Calculations with WC in FLEUR supply the Drude plasma energy and Fermi velocity of the 8 crystals of two elements gathered in the following table. Before these calculations, the structures were relaxed with another method, PBE.

<table>
<tr><th>crystal</th><th>Drude plasma energy (eV)</th><th>mean Fermi velocity (×10⁵ m/s)</th></tr>
<tr><td>ScSb (rock salt)</td><td>2.8</td><td>6.6</td></tr>
<tr><td>TiH2 (fluorite)</td><td>2.9</td><td>1.9</td></tr>
<tr><td>HfRu (CsCl type)</td><td>4.1</td><td>6.9</td></tr>
<tr><td>YZn (CsCl type)</td><td>4.1</td><td>3.0</td></tr>
<tr><td>LaZn (CsCl type)</td><td>4.7</td><td>4.0</td></tr>
<tr><td>ScS (rock salt)</td><td>6.5</td><td>7.2</td></tr>
<tr><td>NiMo (P4/mmm)</td><td>6.7</td><td>3.7</td></tr>
<tr><td>AlRu (CsCl type)</td><td>7.7</td><td>5.5</td></tr>
</table>

No clear connection between the Drude plasma energy and the Fermi velocity appears in these data. Of the crystals listed, AlRu has the highest Drude plasma energy, 7.7 eV, and ScSb the lowest, 2.8 eV.